## Table of lattice parameter a and density for crystals of space group R-3 that contain oxygen

We calculated the lattice parameter a and density of 9 crystals of space group R-3 that contain oxygen with AM05, using VASP, and list them in the following table. The mean atomic mass was obtained from the formula of each crystal, not calculated.

| crystal | a (Å) | mean atomic mass (u) | density (g/cm³) |
|---|---|---|---|
| Ir3RuO8 | 6.8707 | 67.14 | 11.67 |
| Ba2TaBiO6 | 6.0805 | 76.06 | 8.08 |
| CaSnBi2O6 | 6.0278 | 67.27 | 7.41 |
| La2MnCoO6 | 5.4703 | 48.77 | 7.15 |
| Ga2O3 | 5.0379 | 37.49 | 6.10 |
| CaLa2MnO6 | 5.7706 | 46.88 | 6.05 |
| AlInB2O6 | 4.6634 | 25.94 | 4.69 |
| LiNbO3 | 5.2388 | 29.57 | 4.31 |
| Al2O3 | 4.8157 | 20.39 | 3.76 |

In most cases, the larger the lattice parameter a, the higher the mean atomic mass. Ir3RuO8 runs against this trend: its lattice parameter a is larger than that of Ba2TaBiO6 (6.8707 Å against 6.0805 Å), yet its mean atomic mass is lower (67.14 u against 76.06 u). The lattice parameter a is largest for Ir3RuO8, at 6.8707 Å, and smallest for AlInB2O6, at 4.6634 Å.